For 8 crystals of space group I4/m that contain nitrogen, the table gives the lattice parameter c and density. The values come from calculations with r2SCAN, carried out in the unnamed code. The column of mean atomic masses is taken from the formulas rather than computed.

| crystal | mean atomic mass (u) | c (Å) | density (g/cm³) |
|---|---|---|---|
| Ta4N5 | 88.2 | 4.2690 | 13.12 |
| Y4HfN5 | 60.4 | 4.8082 | 7.23 |
| HfTi4N4 | 47.3 | 4.2204 | 7.18 |
| LuSc4N5 | 42.5 | 4.5551 | 5.99 |
| Sc4InN5 | 36.5 | 4.5247 | 5.21 |
| ZrTi4N5 | 35.3 | 4.3266 | 5.82 |
| YSc4N5 | 33.9 | 4.6013 | 4.66 |
| Sc4AlN5 | 27.7 | 4.4503 | 4.25 |

Crystals with a higher mean atomic mass tend to have a higher density as well. The tendency does not hold for Sc4InN5 and ZrTi4N5. Although the mean atomic mass is higher for Sc4InN5, at 36.5 u compared with 35.3 u, its density of 5.21 g/cm³ is lower than the 5.82 g/cm³ of ZrTi4N5. The lower density of Sc4InN5 compared with ZrTi4N5 comes from the room its atoms occupy. Its volume per atom is 11.630 Å³, against 10.064 Å³ for ZrTi4N5. This outweighs the heavier atoms of Sc4InN5. At 13.12 g/cm³, the density of Ta4N5 is the highest in the table. At the other end stands Sc4AlN5, with 4.25 g/cm³. Averaged over the 4 crystals that contain scandium, the density is 5.03 g/cm³. For the remaining crystals the mean is 8.34 g/cm³.